This table collects calculated values for 7 sheets that contain tin. The properties shown are band gap, mean nearest-neighbour distance and effective electron mass, and every value comes from PBE calculations in VASP 6.6.1.

\begin{tabular}{lrrr}
\hline
crystal & band gap (eV) & mean nearest-neighbour distance (Å) & electron mass (mₑ) \\
\hline
LaSnSbTe4 & 0.692 & 3.126 & 0.3 \\
SnSb2Te2Se2 & 0.333 & 2.927 & 0.1 \\
GeSn2Sb6Te6Se6 & 0.381 & 2.889 & 0.1 \\
MgSnBr6 & 2.065 & 2.666 & 1.1 \\
ZnSnBr6 & 1.975 & 2.653 & 1.1 \\
ZrHfTiSnS8 & 0.757 & 2.505 & 0.4 \\
Hf2TiSnS8 & 0.699 & 2.503 & 0.4 \\
\hline
\end{tabular}

- There is a tendency in the table: where the band gap is larger, the effective electron mass is usually larger as well. It is a tendency, not a strict law, so some crystals may not follow it.
- The crystal with the largest band gap is MgSnBr6 (2.065 eV), and the one with the smallest band gap is SnSb2Te2Se2 (0.333 eV).
- The 3 crystals that contain tellurium have a mean band gap of 0.469 eV, while the rest have a mean of 1.374 eV.